What follows is a table of 9 point defects in crystals that contain germanium with their change in volume per atom and distance to the site's neighbours, each value calculated with LDA in SIESTA.

| crystal | crystal structure | defect | change in volume (%) | mean distance to neighbours (Å) |
|---|---|---|---|---|
| SiGe2Sn | R3m | 14.3% Bi | 1.913 | 2.720 |
| Ge2Sb2Te5 | P-3m1 | 20% Cl | -2.601 | 2.905 |
| Si3Ge5 | P3m1 | 8.33% Sb | 2.403 | 2.627 |
| Ge3Sn | P-6m2 | 25% In | -0.253 | 2.657 |
| Si4Ge7Sn | P3m1 | 6.25% P | 0.040 | 2.494 |
| GaGe2SbTe5 | P3m1 | 20% Br | 1.248 | 3.028 |
| GeSn | zinc blende | 6.25% In | -0.115 | 2.608 |
| GeSnSe2 | Pmn2_1 | 12.5% Al | -1.899 | 2.498 |
| Ge4Se3S | Pm | 16.7% Bi | 4.593 | 2.869 |

As far as this table goes, the change in volume per atom shows no clear dependence on the distance to the site's neighbours. Ge4Se3S with 16.7% Bi comes out with the largest change in volume per atom in the table (4.593 %), and Ge2Sb2Te5 with 20% Cl with the smallest change in volume per atom (-2.601 %).